We worked through 8 crystals of space group Cmc2_1 that contain oxygen in CP2K 2026.2, computing the volume per atom and band gap of each with PBE, and the results went into the table below.

| crystal | volume per atom (Å³) | band gap (eV) |
|---|---|---|
| TaInO4 | 13.34 | 2.1 |
| ZrSiO4 | 23.85 | 5.0 |
| TaBiO4 | 14.30 | 2.4 |
| Li2GeO3 | 11.05 | 3.5 |
| Ti2N2O | 16.73 | 2.0 |
| La2Ti2O7 | 13.09 | 3.0 |
| Hf2N2O | 19.99 | 3.4 |
| TaAlO4 | 12.11 | 3.6 |

The band gaps and volumes per atom in the table did not line up in any clear way. Looking down the volume per atom column, ZrSiO4 came out on top with 23.85 Å³, while Li2GeO3 was at the other end with 11.05 Å³. When we split the table, the 3 crystals that contain tantalum averaged a volume per atom of 13.25 Å³ and the rest one of 16.94 Å³. Band gaps calculated with PBE are usually smaller than measured ones.